Below are the band gap and minimum optical phonon frequency of 10 crystals that contain calcium. All values come from r2SCAN calculations run in VASP 6.6.1.

| crystal | structure | band gap (eV) | min. optical phonon at Γ (cm⁻¹) |
|---|---|---|---|
| CaIn2 | cubic Laves | 0.00 | 40 |
| Ca2C | antifluorite | 0.41 | 227 |
| CaSn3 | Cu3Au type | 0.00 | −32 |
| CaCd3O4 | Pm-3m | 0.39 | 100 |
| CaC2 | I4/mmm | 1.67 | 235 |
| CaAlGe | P-6m2 | 0.00 | 62 |
| Ca6GeO8 | Fm-3m | 3.18 | 138 |
| Ca6SiBiN2 | Fm-3m | 0.00 | 61 |
| CaPd2As2 | I4/mmm | 0.00 | 46 |
| Ca3SiO | Pm-3m | 0.19 | 129 |

On average, the band gap comes to 1.25 eV for the 3 crystals that contain oxygen, against 0.30 eV for the rest. With some exceptions, the crystals whose minimum optical phonon frequency is higher also show a larger band gap. For Ca2C and Ca6GeO8, things go the other way: Ca2C leads in minimum optical phonon frequency with 227 cm⁻¹ against 138 cm⁻¹, but its band gap is smaller, at 0.41 eV compared with 3.18 eV. For the phonon frequencies listed here, any negative value denotes an imaginary frequency. Such a value means the structure, as set up, is not stable.